For 18 crystals that contain silicon, the minimum direct gaps were calculated with LDA using FLEUR. The results are given below. Prior to these calculations, the structures were relaxed with PBEsol. No calculation is involved in the mean atomic mass, which is determined by the formula.

| crystal | mean atomic mass (u) | minimum direct gap (eV) |
|---|---|---|
| SiO2 (P3_221) | 20.0 | 5.87 |
| HfZn2SiO6 (R3) | 43.3 | 3.62 |
| GeSiC2 (P6_3mc) | 31.2 | 3.58 |
| Si3N4 (Fd-3m) | 20.0 | 3.30 |
| Si3GeC4 (P3m1) | 25.6 | 3.23 |
| SiC (R3m) | 20.0 | 3.20 |
| SiC (P3m1) | 20.0 | 3.07 |
| Si3SnC4 (P3m1) | 31.4 | 2.56 |
| SiGeS4 (I-4) | 38.2 | 2.46 |
| Si5PbN8 (F-43m) | 32.8 | 2.37 |
| SiGe3O8 (R-3) | 31.2 | 1.66 |
| Si2PbC3 (P3m1) | 49.9 | 1.24 |
| Si3PbC4 (P3m1) | 42.4 | 1.21 |
| MgSiP2 (I-42d) | 28.6 | 1.15 |
| SiPbC2 (P6_3mc) | 64.8 | 0.89 |
| MgSiSb2 (I-42d) | 74.0 | 0.85 |
| SiGe (R3m) | 50.4 | 0.41 |
| RuSi (P2_13) | 64.6 | 0.31 |

Across the table, the mean atomic mass generally falls as the minimum direct gap rises. The tendency does not hold for HfZn2SiO6 and MgSiP2. Although HfZn2SiO6 has the larger minimum direct gap, 3.62 eV compared with 1.15 eV, its mean atomic mass of 43.3 u is higher than the 28.6 u of MgSiP2. SiO2 shows the largest minimum direct gap, 5.87 eV, while RuSi shows the smallest minimum direct gap, 0.31 eV. The 3 crystals that contain oxygen have a mean minimum direct gap of 3.72 eV, the others one of 1.99 eV.